## Computed mean nearest-neighbour distance, surface energy, band gap and electron affinity for films that contain sodium

We calculated the mean nearest-neighbour distance, surface energy, band gap and electron affinity of 11 films that contain sodium using PBEsol as implemented in VASP. The table below collects the values.

| crystal | crystal structure | film | mean nearest-neighbour distance (Å) | surface energy (J/m²) | band gap (eV) | electron affinity (eV) |
|---|---|---|---|---|---|---|
| K4NaCl5(010) | Immm | 12.3 Å | 3.00 | 0.123 | 4.9 | 1.299 |
| NaBr(110) | rock salt | 12.5 Å | 2.90 | 0.293 | 3.6 | 2.332 |
| NaLiAl2O4(010) | C2/m | 7.1 Å | 1.91 | 1.833 | 3.1 | 2.169 |
| NaYbS2(11-20) | R-3m | 7.7 Å | 2.61 | 0.891 | 2.5 | 2.592 |
| KNa2SbS4(001) | I-42m | 3.9 Å | 2.59 | 0.202 | 2.4 | 3.825 |
| NaLuS2(11-20) | R-3m | 5.8 Å | 2.63 | 1.031 | 1.8 | 2.844 |
| NaInS2(11-20) | R-3m | 5.7 Å | 2.56 | 0.603 | 1.4 | 3.488 |
| NaInTe2(101) | I4/mcm | 10.8 Å | 2.89 | 0.417 | 0.9 | 4.049 |
| Na4HgP2(11-20) | R-3m | 9.9 Å | 2.63 | 0.395 | 0.8 | 2.736 |
| NaAgO2(100) | C2/m | 8.4 Å | 2.09 | 0.254 | 0.6 | 4.846 |
| NaCo2AgO4(010) | C2/m | 5.7 Å | 1.97 | 1.450 | 0.2 | 3.557 |

Among these crystals, K4NaCl5(010) had the largest band gap, at 4.9 eV, and NaCo2AgO4(010) the smallest, at 0.2 eV. Where the electron affinity was larger, the band gap was usually smaller. Not every pair followed this tendency. KNa2SbS4(001) had the larger electron affinity (3.825 eV against 2.736 eV for Na4HgP2(11-20)), yet its band gap was larger: 2.4 eV against 0.8 eV. The comparison of NaInTe2(101) with NaCo2AgO4(010) turned up a further case. The electron affinity of NaInTe2(101) was larger (4.049 eV versus 3.557 eV), and yet the band gap of NaInTe2(101) was larger (0.9 eV versus 0.2 eV).